We start from a table of 14 crystals with the zinc-blende structure. The columns give the volume per atom and density, which were obtained from RPBE calculations run in VASP. The mean atomic mass is not a result of the calculations. It follows directly from the chemical formula.

```
crystal  volume per atom (Å³)  density (g/cm³)  mean atomic mass (u)
AlN                      10.8              3.1                 20.49
BP                       11.9              2.9                 20.89
CuO                      12.1              5.5                 39.77
MnO                      14.3              4.1                 35.47
BeS                      14.8              2.3                 20.54
HfN                      15.0             10.6                 96.25
BeSe                     17.9              4.1                 43.99
AlP                      21.2              2.3                 28.98
GaP                      21.4              3.9                 50.35
BeTe                     23.4              4.9                 68.31
ZnSe                     24.6              4.9                 72.18
GaGe                     25.3              4.7                 71.18
InP                      27.2              4.4                 72.90
CuI                      29.8              5.3                 95.22
```

- There is a clear tendency here: where the volume per atom is larger, the mean atomic mass is usually higher too.
- An exception appears with BeTe and HfN. Although BeTe has the larger volume per atom (23.4 Å³ against 15.0 Å³), its mean atomic mass of 68.31 u is lower than the 96.25 u of HfN.
- Now follow one element down its group in the periodic table: BeS 14.8 Å³, BeSe 17.9 Å³, BeTe 23.4 Å³. The volume per atom rises at each step.